Crystals of four elements compared by volume per atom and density of states near the Fermi level

For 12 crystals of four elements, the volume per atom and density of states near the Fermi level listed here come from calculations with PBE, carried out in SIESTA. Unlike the other columns, the mean atomic mass needs no calculation of this kind, since it comes straight from the formula.

| crystal | volume per atom (Å³) | mean atomic mass (u) | DOS within 0.2 eV of the Fermi level (states/eV per atom) |
|---|---|---|---|
| Y2NbTe2S (P-3m1) | 24.45 | 93.0 | 0.771 |
| LaNiBN (P4/nmm) | 13.10 | 55.6 | 0.449 |
| SrZrGa2Pb2 (Amm2) | 27.56 | 122.1 | 0.521 |
| NiPdPt2Ge4 (Pm) | 16.27 | 105.7 | 0.308 |
| Ba2TaSbO6 (P4/mmm) | 15.73 | 67.3 | 0.094 |
| Co2Pd4SiGe2 (Pm) | 14.42 | 79.7 | 0.608 |
| Ta3Ge3SnC (Cm) | 16.65 | 111.4 | 0.412 |
| Sr2CoNiO6 (P4/mmm) | 11.43 | 38.9 | 0.845 |
| HfNbCr2N2 (P4mm) | 11.67 | 67.2 | 0.421 |
| ZrNiPtSi2 (I-4m2) | 15.17 | 80.2 | 0.691 |
| LaCdCuPt (F-43m) | 21.23 | 127.5 | 0.496 |
| TiRuBi2O6 (Pmm2) | 13.15 | 66.3 | 0.372 |

In most cases, the crystals with the higher mean atomic mass are also the ones with the larger volume per atom. The trend does not always hold. Ta3Ge3SnC has a higher mean atomic mass than Y2NbTe2S (111.4 u against 93.0 u), yet its volume per atom is smaller: 16.65 Å³ compared with 24.45 Å³. Averaged over the 3 crystals that contain oxygen, the volume per atom comes to 13.44 Å³. The remaining crystals average 17.84 Å³. The largest volume per atom in the table belongs to SrZrGa2Pb2, at 27.56 Å³, while Sr2CoNiO6 sits at the other end with 11.43 Å³.

It is worth keeping in mind that such calculations do not reveal whether every one of these crystals can be synthesised. Some are known only as theoretical structures.